Below are mean nearest-neighbour distance and in-plane Young's modulus of 8 sheets that contain cadmium. All values come from PET-OMAD-S calculations run in UPET.

| crystal | mean nearest-neighbour distance (Å) | in-plane Young's modulus (N/m) |
|---|---|---|
| CdPb2Br6 | 2.836 | 15.9 |
| CdSnTeSe | 2.695 | 16.8 |
| Cd2PbBr6 | 2.807 | 19.7 |
| CdI2 | 2.974 | 21.4 |
| CdBr2 | 2.772 | 23.7 |
| CdCl2 | 2.630 | 26.8 |
| CdF2 | 2.250 | 39.1 |
| Cd2SeS | 2.668 | 61.8 |

CdI2 has the largest mean nearest-neighbour distance (2.974 Å), CdF2 the smallest (2.250 Å). Where the in-plane Young's modulus is higher, the mean nearest-neighbour distance is smaller in most cases. The comparison between CdI2 and CdSnTeSe breaks the pattern. The in-plane Young's modulus is 21.4 N/m for CdI2 and 16.8 N/m for CdSnTeSe, but the mean nearest-neighbour distance of CdI2, 2.974 Å, is larger than the 2.695 Å found for CdSnTeSe.